The table below collects the shear modulus and Debye temperature of 10 crystals of space group F-43m, all of which were calculated with PBE in the unnamed plane-wave code.

```
crystal	shear modulus (GPa)	elastic Debye temperature (K)
CsLiMoO4	12	228.3
CsLiCrO4	12	247.0
CsLiWO4	12	204.7
Na2CdSi	15	242.1
MgScTlAg	27	228.9
MgTiTlAg	31	241.5
MgHfTlAg	31	211.3
CoW2Si	56	284.5
BaSrZrTiO6	90	555.8
Mn2CoSi	102	553.5
```

There is a general tendency for the Debye temperature to increase along with the shear modulus: a higher shear modulus usually goes together with a higher Debye temperature. An exception can be seen in MgHfTlAg compared with CsLiCrO4, since MgHfTlAg has a higher shear modulus (31 GPa as opposed to 12 GPa) but a lower Debye temperature (211.3 K as opposed to 247.0 K). A steady decline in the Debye temperature is found along CsLiCrO4 247.0 K, CsLiMoO4 228.3 K, CsLiWO4 204.7 K, where one element is exchanged for the next one down its group.